This table covers 10 crystals that contain selenium. It shows the Young's modulus, volume per atom, density and bulk modulus of each. The values were computed with PET-OMat-S+D3(BJ), using UPET 0.3.1.

| crystal | Young's modulus (GPa) | volume per atom (Å³) | density (g/cm³) | bulk modulus (GPa) |
|---|---|---|---|---|
| BiSbSe2I2 (P2_1/m) | 23.2 | 31.357 | 6.55 | 20 |
| Ga2In2TeSeS2 (P31m) | 36.6 | 26.745 | 4.97 | 28 |
| GaInSeS (P-6m2) | 41.1 | 25.275 | 4.85 | 30 |
| Ga3InSe4 (Pm) | 45.5 | 25.630 | 5.18 | 31 |
| Mg5PbTe2Se4 (Cm) | 27.6 | 29.227 | 4.26 | 35 |
| Bi5SbTe7Se2 (P3m1) | 46.1 | 32.225 | 7.62 | 38 |
| CdHg3Te3Se (Cm) | 31.0 | 33.550 | 7.28 | 39 |
| BaSe3 (P4/mbm) | 58.6 | 26.837 | 5.79 | 45 |
| ZnInCuSe3 (Cm) | 59.1 | 23.769 | 5.60 | 60 |
| Zn2Cd2SeS3 (Fmm2) | 60.6 | 22.967 | 4.80 | 64 |

Of all crystals here, Zn2Cd2SeS3 has the highest bulk modulus. Its value is 64 GPa. The lowest bulk modulus is that of BiSbSe2I2, at 20 GPa. The bulk modulus mostly grows with the Young's modulus. A few crystals may break this pattern. Ga3InSe4 and CdHg3Te3Se go against this tendency. Ga3InSe4 has the higher Young's modulus, 45.5 GPa against 31.0 GPa. Yet its bulk modulus is lower, 31 GPa against 39 GPa. Ga2In2TeSeS2 and Mg5PbTe2Se4 are also an exception. Ga2In2TeSeS2 has the higher Young's modulus, with 36.6 GPa against 27.6 GPa. Yet its bulk modulus is lower, with 28 GPa against 35 GPa. Among the crystals here, 3 contain gallium. For these, the bulk modulus averages 30 GPa. For all others it averages 43 GPa.